**Table of minimum direct gap and shortest interatomic distance for crystals of three elements**

This table gives minimum direct gap and shortest interatomic distance for 9 crystals of three elements. Calculations done in the unnamed plane-wave code at the r2SCAN level. Mean atomic mass was taken from the chemical formula. No calculation involved.

| crystal | minimum direct gap (eV) | shortest distance (Å) | mean atomic mass (u) |
|---|---|---|---|
| TlSnCl3 (cubic perovskite) | 0.88 | 2.754 | 85.9 |
| LuCuSe2 (R-3m) | 1.77 | 2.710 | 99.1 |
| NaZnCl3 (cubic perovskite) | 2.95 | 2.429 | 38.9 |
| Tl3VSe4 (I-43m) | 1.83 | 2.282 | 122.5 |
| MnTlF3 (cubic perovskite) | 2.87 | 2.119 | 63.3 |
| NaMgF3 (cubic perovskite) | 7.52 | 1.944 | 20.9 |
| BaTiO3 (R3m) | 3.24 | 1.872 | 46.6 |
| Rb2GeF6 (P-3m1) | 7.26 | 1.808 | 39.7 |
| K2PtH6 (Fm-3m) | 4.48 | 1.640 | 31.0 |

- Mean atomic mass and minimum direct gap tend to move in opposite directions here. There are exceptions.
- Compare Tl3VSe4 and TlSnCl3. Tl3VSe4 has the higher mean atomic mass, 122.5 u against 85.9 u. But its minimum direct gap is larger, 1.83 eV against 0.88 eV.
- Minimum direct gap runs from 0.88 eV for TlSnCl3 up to 7.52 eV for NaMgF3.
- 3 crystals contain fluorine. Their mean minimum direct gap is 5.88 eV. The others average 2.53 eV.